Table of minimum direct gap, volume per atom and density for crystals of space group Cm that contain selenium

The table lists the minimum direct gap, volume per atom and density of 8 crystals of space group Cm that contain selenium, calculated with r2SCAN+rVV10 in VASP 6.6.1.

| crystal | minimum direct gap (eV) | volume per atom (Å³) | density (g/cm³) |
|---|---|---|---|
| In2SeS | 1.019 | 28.0 | 5.059 |
| Sn2Se3S | 1.251 | 25.6 | 5.480 |
| GaInSe2 | 1.699 | 25.4 | 5.603 |
| ZrSn2Se3S3 | 0.995 | 24.9 | 4.910 |
| HfSn2Se3S3 | 1.136 | 24.6 | 5.608 |
| TiSn2Se3S3 | 0.705 | 23.7 | 4.811 |
| Au3AsSeS2 | 1.228 | 22.5 | 8.547 |
| Mo4Se7S | 1.349 | 20.4 | 6.573 |

Crystals with a higher density generally have a larger minimum direct gap as well, though not without exception. Compare Au3AsSeS2 and GaInSe2: the density is higher for Au3AsSeS2 (8.547 g/cm³ as opposed to 5.603 g/cm³), yet the minimum direct gap of Au3AsSeS2 is smaller, at 1.228 eV against 1.699 eV.

Likewise, HfSn2Se3S3 has a higher density than Sn2Se3S (5.608 g/cm³ and 5.480 g/cm³ respectively), although its minimum direct gap, 1.136 eV, is smaller than the 1.251 eV found for Sn2Se3S. Averaged over the 4 crystals that contain tin, the density is 5.202 g/cm³, compared with 6.446 g/cm³ for the others. The density is highest for Au3AsSeS2, at 8.547 g/cm³, and lowest for TiSn2Se3S3, at 4.811 g/cm³. For TiSn2Se3S3 4.811 g/cm³, ZrSn2Se3S3 4.910 g/cm³, HfSn2Se3S3 5.608 g/cm³, which differ only in one element taken from successive rows of the same group, the density rises each time.